Calculations with PBEsol, run in VASP 6.6.1, provide the density and mean nearest-neighbour distance of the 9 crystals that contain tin listed below.

```
crystal,structure,density (g/cm³),mean nearest-neighbour distance (Å)
KSn,Cmcm,3.30,3.26
KSnI2Br,Amm2,3.70,3.06
CdSn2Cl6,P-31m,3.78,2.68
SrSn2PbSe6,P4/mmm,5.84,2.82
Ge2SnSe3,P-3m1,6.01,2.82
RuSnAs2,R3m,6.47,2.43
Ge2SnPbSe4,P4/mmm,6.60,2.91
Nb3SnPb2O9,P4/mmm,8.07,2.18
Ni3Sn2BiSb,Cm,9.62,2.59
```

As a rule, those crystals whose density is higher have a mean nearest-neighbour distance that is smaller. Not every crystal fits. Ge2SnPbSe4 has a higher density than CdSn2Cl6 (6.60 g/cm³ against 3.78 g/cm³), but a larger mean nearest-neighbour distance (2.91 Å against 2.68 Å). At the upper end of the range of densities stands Ni3Sn2BiSb with 9.62 g/cm³, and at the lower end KSn with 3.30 g/cm³.